Computed band gaps of crystals that contain gallium

For 12 crystals that contain gallium, band gaps were calculated with HSE06@PBE in GPAW. The table sums up what came out. The geometries were taken as relaxed with PBEsol, a different method from the one used for these results. Keep in mind that the mean atomic mass is taken from the formula rather than calculated.

```
crystal,mean atomic mass (u),band gap (eV)
GaBSO2 (Ima2),29,2.68
Zn2Ga2O5 (P6_3/mmc),39,3.02
AlGaInN3 (Cmc2_1),42,2.58
Y2Ga3InN6 (P31m),49,2.08
AlGa3AsP3 (Cm),50,2.08
Al2Ga2SbAsP2 (Cm),57,1.24
Al3Ga2BAs6 (P31m),57,1.39
AlGa5As3P3 (Pmm2),58,2.03
Ga3InAs2P2 (Cm),67,1.51
GaIn3AsP3 (Pmm2),73,1.16
Al5GaSb6 (P31m),78,1.27
AlGa2Sb3 (Imm2),89,1.14
```

In most cases a larger band gap goes along with a lower mean atomic mass. The trend breaks for Ga3InAs2P2 and Al2Ga2SbAsP2. With 1.51 eV against 1.24 eV, the band gap of Ga3InAs2P2 is larger, while its mean atomic mass of 67 u is higher than the 57 u of Al2Ga2SbAsP2.